Calculations with PBEsol+D3 in GPAW 26.7.0 provide the electron affinity, minimum direct gap and ionisation energy of the 7 single layers gathered in the table below. The geometries on which these values rest were obtained earlier by relaxation with r2SCAN.

```
crystal,electron affinity (eV),minimum direct gap (eV),ionisation energy (eV)
GeSnO4,5.46,3.21,8.4
GeSnS4,5.44,1.25,6.5
GeSnSe4,5.39,0.49,5.7
Ga2Te3,4.48,0.25,4.7
Bi2Te3,4.32,1.10,5.3
As2Te3,4.29,0.61,4.8
Sb2Te3,4.25,0.74,4.9
```

The highest ionisation energy in the table belongs to GeSnO4 and the lowest to Ga2Te3, the two values being 8.4 eV and 4.7 eV. Comparing the minimum direct gap with the ionisation energy, one finds that the two mostly rise together, a larger minimum direct gap going with a higher ionisation energy in most of the table. A departure from this tendency is seen for Sb2Te3 and GeSnSe4. Of the two, Sb2Te3 has the larger minimum direct gap, 0.74 eV compared with 0.49 eV, whereas its ionisation energy, 4.9 eV, is lower than the 5.7 eV of GeSnSe4. Among the 3 crystals that contain germanium, the ionisation energy is 6.9 eV on average, while the remaining crystals give a mean of 4.9 eV.